Calculations with Quantum ESPRESSO at the PW91 level supply the band gap and ionisation energy of the 9 films with (110) faces assembled in the table. The geometries entering these calculations stem from an earlier relaxation with PBE.

```
crystal	crystal structure	film	band gap (eV)	ionisation energy (eV)
MgSiN2(110)	I-42d	9.8 Å	2.60	5.35
PbS(110)	rock salt	4.3 Å	1.75	4.86
Cs2PtBr6(110)	–	8 Å, Br at the surface	1.66	6.41
LiZnP(110)	–	14 Å, Li at the surface	1.14	4.16
SiGe(110)	zinc blende	11.9 Å, H-capped	1.04	4.57
Cs2PtI2Br4(110)	–	8 Å, I at the surface	1.01	5.78
Li5Zn7In2P7(110)	–	14 Å, In at the surface	0.83	3.92
GeSn(110)	zinc blende	11.0 Å, H-capped	0.27	4.53
NbN(110)	I4_1md	5.1 Å	0.15	3.04
```

On the whole, the ionisation energy and the band gap rise together: where the ionisation energy is higher, the band gap is usually larger too. One departure from the trend concerns Cs2PtBr6(110) and MgSiN2(110). Although the ionisation energy of Cs2PtBr6(110) is higher, at 6.41 eV compared with 5.35 eV, its band gap is smaller, 1.66 eV against 2.60 eV. A further exception is found in Cs2PtI2Br4(110) and PbS(110): Cs2PtI2Br4(110) has the higher ionisation energy (5.78 eV against 4.86 eV), yet its band gap of 1.01 eV is smaller than the 1.75 eV of PbS(110).